Point defects in crystals that contain zirconium: distance to the site's neighbours, change in volume per atom and maximum atomic spin moment

The following table gives calculated values of distance to the site's neighbours, change in volume per atom and maximum atomic spin moment for 6 point defects in crystals that contain zirconium. All calculations used r2SCAN and were run in VASP 6.6.1.

| crystal | crystal structure | defect | mean distance to neighbours (Å) | change in volume (%) | max. spin moment of an atom (μB) |
|---|---|---|---|---|---|
| ZrHfO4 | I4_1/a | Y-doped, cell of 24 atoms | 2.2732 | 2.598 | 0.12 |
| Zr3HfO8 | P-42m | 16.7% Y | 2.2838 | 1.886 | 0.07 |
| ZrZnF6 | Fm-3m | 16.7% O | 2.0172 | 1.378 | 0.76 |
| ZrO2 | P2_1/c | Rh-doped, cell of 24 atoms | 2.1599 | -0.748 | 0.64 |
| ZrSe2 | P2_1/c | 12.5% Ta | 2.6859 | -0.952 | 0.60 |
| ZrN | rock salt | 12.5% V | 2.2558 | -2.275 | 2.02 |

In general, the larger the maximum atomic spin moment, the smaller the change in volume per atom, although the trend is not strict. The trend does not hold for every pair. ZrZnF6 with 16.7% O has the larger maximum atomic spin moment (0.76 μB against 0.60 μB), yet its change in volume per atom is larger than that of ZrSe2 with 12.5% Ta (1.378 % against -0.952 %). Split the table into the 3 crystals that contain oxygen and the rest. The mean change in volume per atom is 1.245 % for the first group and -0.616 % for the second.